Transverse speed of sound, longitudinal speed of sound and minimum direct gap for a set of crystals that contain carbon

Calculations with PBEsol in VASP were carried out for 12 crystals that contain carbon, and the resulting transverse speed of sound, longitudinal speed of sound and minimum direct gap are collected in the table.

| crystal | transverse speed of sound (km/s) | longitudinal speed of sound (km/s) | minimum direct gap (eV) |
|---|---|---|---|
| SiCO4 (F-43m) | 5.73 | 11.38 | 5.855 |
| Si3CO8 (Cmmm) | 5.51 | 10.01 | 2.064 |
| CO2 (I-42d) | 6.26 | 9.91 | 7.993 |
| TiSi2C3 (Cmc2_1) | 5.19 | 9.62 | 0.998 |
| Al4CSN2 (I-42m) | 5.48 | 9.57 | 0.867 |
| Si9C (I-4) | 5.37 | 9.06 | 0.982 |
| Si3PbC4 (Pmm2) | 4.86 | 7.93 | 1.122 |
| Sc3C2Br (P-3m1) | 4.07 | 6.85 | 0.451 |
| MgCdC2O6 (R-3) | 3.45 | 6.50 | 4.546 |
| CaPbC2O6 (R-3) | 2.37 | 4.88 | 4.176 |
| LiCSN (R3m) | 1.90 | 4.10 | 4.811 |
| Rb4PdPtC4 (C2/m) | 1.91 | 3.65 | 1.282 |

The lowest longitudinal speed of sound is obtained for Rb4PdPtC4 (3.65 km/s) and the highest longitudinal speed of sound for SiCO4 (11.38 km/s). On the whole, longitudinal speed of sound increases along with transverse speed of sound: where the transverse speed of sound is higher, the longitudinal speed of sound is usually higher too.

Exceptions exist, such as CO2 compared with SiCO4. The transverse speed of sound of CO2 (6.26 km/s) is higher than that of SiCO4 (5.73 km/s), but its longitudinal speed of sound (9.91 km/s) is lower than 11.38 km/s. When only the 5 crystals that contain silicon are considered, the mean longitudinal speed of sound is 9.60 km/s. The rest average 6.49 km/s.